The maximum atomic spin moment and maximum gap near the Fermi level given here for 10 point defects in crystals that contain nitrogen are results of PBE0@PBE calculations run in GPAW 26.7.0. The structures were not relaxed with the method used here but with r2SCAN.

```
crystal    crystal structure                                               defect  max. spin moment of an atom (μB)  max. gap near the Fermi level (eV)
Ca2BrN                  R-3m                         Ca vacancy, cell of 27 atoms                             0.190                                2.39
TaNO                  P2_1/c                            P-doped, cell of 24 atoms                             0.218                                1.78
SrMg2N2                 P4mm                     N interstitial, cell of 31 atoms                             0.146                                1.95
Si2N2O                Cmc2_1                           Sb-doped, cell of 30 atoms                             0.199                                2.34
GaInN2                  P3m1                         In vacancy, cell of 35 atoms                             0.271                                1.14
LiNO3                   R-3c                           Cl-doped, cell of 30 atoms                             0.181                                3.31
ZnH8Br2N4               C2/m                           Si-doped, cell of 30 atoms                             0.213                                2.32
LiH2N                    I-4                          N vacancy, cell of 31 atoms                             0.045                                3.45
AlGa2N3                 Imm2  N vacancy (next to 1 Al and 3 Ga), cell of 29 atoms                             0.122                                2.27
AlN              zinc blende                         Al vacancy, cell of 53 atoms                             0.225                                1.84
```

A larger maximum atomic spin moment mostly goes with a smaller maximum gap near the Fermi level in this table. Compared with the N vacancy in AlGa2N3, the Ca vacancy in Ca2BrN goes against the tendency. Its maximum atomic spin moment is larger (0.190 μB against 0.122 μB), but its maximum gap near the Fermi level is larger (2.39 eV against 2.27 eV). The largest maximum atomic spin moment in the table belongs to the In vacancy in GaInN2, at 0.271 μB, and the smallest to the N vacancy in LiH2N, at 0.045 μB.